### Crystals that contain sulfur compared by formation energy and volume per atom

Calculated values of formation energy and volume per atom for 16 crystals that contain sulfur are collected in the table. The calculations used PBEsol in VASP.

| crystal | structure | formation energy (eV/atom) | volume per atom (Å³) |
|---|---|---|---|
| GaCo3SnS2 | R-3m | -0.454 | 14.22 |
| ZrHfS4 | R-3m | -1.360 | 18.27 |
| Na2LiS3 | Amm2 | -0.858 | 20.08 |
| Al4Cu4TeSe3S4 | P1 | -0.659 | 20.25 |
| ZrHf5S2 | C2 | -0.714 | 20.26 |
| Cd3SeS2 | I4/mmm | -0.503 | 20.69 |
| Zn4Se3S | P3m1 | -0.690 | 21.62 |
| LiInS2 | I-42d | -0.945 | 22.40 |
| KGaS2 | I-42d | -1.022 | 24.73 |
| SnPb4Se2S3 | I4mm | -0.524 | 26.31 |
| Pb2SeS | R-3m | -0.543 | 27.03 |
| WS3 | P6/mmm | -0.061 | 27.27 |
| GeSnTeS3 | P1 | -0.237 | 28.29 |
| CdHg3TeSeS2 | Amm2 | -0.233 | 28.39 |
| ZnCd3Te3S | Amm2 | -0.378 | 30.11 |
| Hg6Pb2Te6SeS | R3m | -0.121 | 33.44 |

The formation energy is highest for WS3 (-0.061 eV/atom) and lowest for ZrHfS4 (-1.360 eV/atom). A tendency is clear: where the volume per atom is larger, the formation energy is mostly higher too. Compare KGaS2 with GaCo3SnS2: KGaS2 has the larger volume per atom, 24.73 Å³ against 14.22 Å³, and still its formation energy (-1.022 eV/atom) is lower than that of GaCo3SnS2 (-0.454 eV/atom). The same kind of exception occurs for LiInS2 against Al4Cu4TeSe3S4. With 22.40 Å³, LiInS2 has the larger volume per atom of the two (20.25 Å³ for Al4Cu4TeSe3S4), while its formation energy of -0.945 eV/atom is lower than the -0.659 eV/atom of Al4Cu4TeSe3S4. Taking the 5 crystals that contain tellurium as one group, their mean formation energy is -0.326 eV/atom, against -0.698 eV/atom for the rest.

Calculations of this kind do not show whether all of these crystals can be made, and some of them exist only on paper.